## The band gap and effective electron mass of single layers

The values in the table are the band gap and effective electron mass of 7 single layers, each calculated with PBE in Quantum ESPRESSO.

<table>
<tr><th>crystal</th><th>band gap (eV)</th><th>electron mass (mₑ)</th></tr>
<tr><td>Sb2Te2Se</td><td>0.8</td><td>0.102</td></tr>
<tr><td>Ga2SeS</td><td>2.0</td><td>0.190</td></tr>
<tr><td>CdBr2</td><td>3.2</td><td>0.383</td></tr>
<tr><td>SnPbO2</td><td>2.4</td><td>0.496</td></tr>
<tr><td>InBr3</td><td>2.9</td><td>0.662</td></tr>
<tr><td>GePbO2</td><td>2.4</td><td>0.754</td></tr>
<tr><td>PtO2</td><td>1.7</td><td>1.568</td></tr>
</table>

Across these crystals, the effective electron mass and the band gap appeared to vary independently. Among these crystals, CdBr2 had the largest band gap, at 3.2 eV, and Sb2Te2Se the smallest, at 0.8 eV.